Longitudinal speed of sound and elastic constant C11 of elemental crystals

The table below lists longitudinal speed of sound and elastic constant C11 for 8 elemental crystals, calculated with revPBE in SIESTA.

```
crystal	longitudinal speed of sound (km/s)	C11 (GPa)
Mg (hcp)	6.04	60
V (bcc)	6.05	250
Au (fcc)	2.99	141
Ni (fcc)	5.57	222
Al (hcp)	6.35	130
Mo (bcc)	6.49	457
Pt (fcc)	3.84	279
W (bcc)	5.17	514
```

Longitudinal speed of sound does not follow elastic constant C11 in any clear way across this table. The 3 crystals that have the fcc structure have a mean longitudinal speed of sound of 4.13 km/s. The others average 6.02 km/s.